The table summarizes HSE06@PBE results from GPAW for the ionisation energy, band gap and electron affinity of 6 films with (010) faces that contain selenium. The geometries were taken from an earlier relaxation carried out with PBEsol.

```
crystal,crystal structure,film,ionisation energy (eV),band gap (eV),electron affinity (eV)
NaLiSb2Se4(010),Cm,14.3 Å,4.931,0.576,4.355
PdPtSe4(010),P2_1/c,11.8 Å,5.142,0.747,4.396
Ge3SnTe2Se2(010),Cm,10.3 Å,4.789,0.874,3.915
Ge2SnTe2Se(010),Cm,4.2 Å,4.684,0.907,3.776
MgZn2Te2Se(010),Imm2,4.3 Å,5.897,2.620,3.277
ZnCd3Se4(010),Cm,6.3 Å,6.420,2.690,3.731
```

The largest band gap in the table belongs to ZnCd3Se4(010) (2.690 eV), and the smallest to NaLiSb2Se4(010) (0.576 eV). Looking down the table, the crystals with a larger electron affinity mostly show a smaller band gap. Not every crystal follows this pattern. Compare PdPtSe4(010) and NaLiSb2Se4(010), whose electron affinity values are 4.396 eV and 4.355 eV, respectively. Although the electron affinity of PdPtSe4(010) is larger, its band gap (0.747 eV) is larger than that of NaLiSb2Se4(010) (0.576 eV).